This table gives calculated Poisson's ratio, mean nearest-neighbour distance and shear modulus of 11 crystals that contain cobalt. The calculations were done with SevenNet-0 in SevenNet.

| crystal | structure | Poisson's ratio | mean nearest-neighbour distance (Å) | shear modulus (GPa) |
|---|---|---|---|---|
| MnCoB | Cm | 0.32 | 2.090 | 86.4 |
| Co6PdPtSi8 | R3 | 0.36 | 2.339 | 61.5 |
| CoPt3Si4 | P2_1/m | 0.40 | 2.381 | 35.0 |
| FeCo2Ni | P3m1 | 0.30 | 2.428 | 85.0 |
| GaFeCo2 | Cmmm | 0.39 | 2.465 | 42.1 |
| FeCo2Pd | P4mm | 0.21 | 2.476 | 56.2 |
| CoNi2Pd | P-6m2 | 0.36 | 2.481 | 61.1 |
| Co5Pd3 | Amm2 | 0.38 | 2.503 | 43.2 |
| Al3Co2CuRu2 | P2/m | 0.33 | 2.516 | 60.2 |
| Al5Co3Ru2 | P-6m2 | 0.33 | 2.592 | 42.3 |
| ScTaCo2 | P4/mmm | 0.40 | 2.634 | 31.6 |

Most crystals with a higher Poisson's ratio have a lower shear modulus, with some exceptions. The trend does not always hold. Co6PdPtSi8 has a higher Poisson's ratio than FeCo2Pd (0.36 against 0.21), yet its shear modulus is higher: 61.5 GPa compared with 56.2 GPa. The mean Poisson's ratio is 0.30 among the 3 crystals that contain iron and 0.36 among the others.